**Data set of titanium vacancies: maximum shift of a host atom, density of states near the Fermi level and defect formation energy**

The table below gives maximum shift of a host atom, density of states near the Fermi level and defect formation energy for 10 titanium vacancies, calculated with r2SCAN using VASP 6.6.1.

| crystal | crystal structure | defect | max. shift of a host atom (Å) | DOS within 0.4 eV of the Fermi level (states/eV per atom) | defect formation energy (eV) |
|---|---|---|---|---|---|
| Zr3TiC4 | Pm-3m | Ti vacancy, cell of 31 atoms | 0.194 | 0.3 | 8.3 |
| TiW | CsCl type | Ti vacancy, cell of 31 atoms | 0.299 | 1.0 | 1.9 |
| Ti8CN3 | P-4m2 | Ti vacancy (site 3 of 4), cell of 23 atoms | 0.175 | 0.6 | 4.6 |
| HfTi3C2N2 | Pmmm | Ti vacancy (next to 2 C and 4 N), cell of 31 atoms | 0.150 | 0.2 | 4.9 |
| TiNbAlC | P-6m2 | Ti vacancy, cell of 31 atoms | 0.092 | 0.3 | 5.0 |
| TiBe12 | I4/mmm | Ti vacancy, cell of 51 atoms | 0.048 | 0.2 | 2.4 |
| TiTaSi4 | F222 | Ti vacancy, cell of 35 atoms | 0.145 | 0.3 | 4.0 |
| Hf2TiCN2 | P-3m1 | Ti vacancy, cell of 23 atoms | 0.107 | 0.2 | 3.3 |
| HfTiB4 | P6/mmm | Ti vacancy, cell of 23 atoms | 0.021 | 0.2 | 5.6 |
| HfTi3Si8 | Amm2 | Ti vacancy (site 2 of 2), cell of 35 atoms | 0.156 | 0.2 | 3.1 |

The maximum shift of a host atom and the defect formation energy do not follow each other in any clear way here. All defects are neutral, and their energies refer to atoms exchanged with the pure elements.